### Table of ionisation energy and band gap for films with (110) faces

This table holds calculated values, not measured ones: the ionisation energy and band gap of 8 films with (110) faces, obtained with HSE06@PBE in GPAW. The crystal structures used here had already been relaxed with PBE.

| crystal | crystal structure | film | ionisation energy (eV) | band gap (eV) |
|---|---|---|---|---|
| NaCl(110) | rock salt | 10.0 Å | 7.3 | 5.5 |
| Al2O3(110) | C2/m | 11.4 Å | 7.8 | 5.0 |
| CsI(110) | CsCl type | 16.5 Å | 5.6 | 4.2 |
| Ga2O3(110) | C2/m | 9.0 Å | 8.2 | 3.4 |
| GeSe2(110) | I-42d | 10.7 Å | 6.8 | 2.3 |
| InP(110) | zinc blende | 12.6 Å | 5.6 | 1.6 |
| RbAu(110) | CsCl type | 8.9 Å | 3.9 | 1.2 |
| GaSb(110) | – | 13 Å, Sb at the surface | 4.8 | 0.9 |

The band gap ranges from 0.9 eV for GaSb(110) to 5.5 eV for NaCl(110). Crystals with a larger band gap mostly have a higher ionisation energy as well. NaCl(110) and Ga2O3(110) go against this: with 5.5 eV against 3.4 eV, NaCl(110) has the larger band gap, while its ionisation energy (7.3 eV) is lower than that of Ga2O3(110) (8.2 eV).